## Crystals of three elements: basal-plane lattice thermal conductivity at 300 K, density and maximum zone-centre phonon frequency without LO shift

The entries in the table are the basal-plane lattice thermal conductivity at 300 K, density and maximum zone-centre phonon frequency without LO shift of 6 crystals of three elements, computed with PBEsol in VASP. Unlike the other columns, the mean atomic mass needs no calculation. It is fixed by the formula alone.

| crystal | structure | basal-plane lattice thermal conductivity at 300 K (W/(m K)) | density (g/cm³) | max. phonon at Γ, no LO shift (cm⁻¹) | mean atomic mass (u) |
|---|---|---|---|---|---|
| ScAl2N3 | I-4m2 | 112.34 | 3.342 | 743.6 | 23.49 |
| LiGaO2 | I4_1/amd | 9.09 | 5.171 | 573.2 | 27.17 |
| ZnGeN2 | I-42d | 61.65 | 6.096 | 743.5 | 41.51 |
| B2SbP | P-4m2 | 212.45 | 4.996 | 703.8 | 43.59 |
| KNaTe | P4/nmm | 1.54 | 3.069 | 185.2 | 63.23 |
| In2BiAs | I-42d | 3.86 | 6.519 | 205.9 | 128.39 |

Crystals with a higher maximum zone-centre phonon frequency without LO shift tend to have a higher basal-plane lattice thermal conductivity at 300 K as well, although the trend is not without exceptions. The trend does not hold for ScAl2N3 and B2SbP. With 743.6 cm⁻¹, ScAl2N3 has the higher maximum zone-centre phonon frequency without LO shift (against 703.8 cm⁻¹ for B2SbP), but its basal-plane lattice thermal conductivity at 300 K is lower: 112.34 W/(m K) against 212.45 W/(m K).